### Table of Fermi velocity and density of states near the Fermi level for crystals of two elements

Calculations with vdW-DF-cx in SIESTA 5.4.2 gave the Fermi velocity and density of states near the Fermi level of 17 crystals of two elements, which are listed in the table. The crystal structures had been relaxed with PBEsol before these calculations. Unlike the other columns, the mean atomic mass came directly from the formula of each crystal.

```
crystal	mean Fermi velocity (×10⁵ m/s)	DOS within 0.2 eV of the Fermi level (states/eV per atom)	mean atomic mass (u)
SrSi2 (CdI2 type)	6.30	0.226	47.93
Al3Ni (R-3m)	6.88	0.313	34.91
LaC2 (I4/mmm)	7.65	0.321	54.31
Al3Cu (I4/mmm)	12.79	0.335	36.12
SiGe (NiAs type)	12.02	0.340	50.36
ZrPt (Cmcm)	4.33	0.437	143.15
HfPt (Cmcm)	4.38	0.440	186.79
BeNi (CsCl type)	4.58	0.467	33.85
LaSi2 (I4/mmm)	6.58	0.473	65.03
TaGe (NiAs type)	5.30	0.485	126.79
LaPt (Cmcm)	5.54	0.704	167.00
Cr2Tl (I4/mmm)	3.05	0.901	102.79
ZrCu (Cmcm)	2.45	0.922	77.39
FePt3 (Cu3Au type)	2.99	1.112	160.27
NiCu (C2/m)	2.21	1.157	61.12
PtIr (CsCl type)	3.51	1.478	193.65
NiPt (CsCl type)	3.02	1.623	126.89
```

The density of states near the Fermi level ranged from 0.226 states/eV per atom for SrSi2 to 1.623 states/eV per atom for NiPt. A higher density of states near the Fermi level tended to go with a lower Fermi velocity in this table. SiGe and SrSi2 did not fit this. The density of states near the Fermi level of SiGe was higher (0.340 states/eV per atom against 0.226 states/eV per atom), but its Fermi velocity, 12.02 ×10⁵ m/s, was higher than the 6.30 ×10⁵ m/s of SrSi2. Averaged over the 6 crystals that contain platinum, the density of states near the Fermi level was 0.966 states/eV per atom. For the remaining crystals the mean was 0.540 states/eV per atom.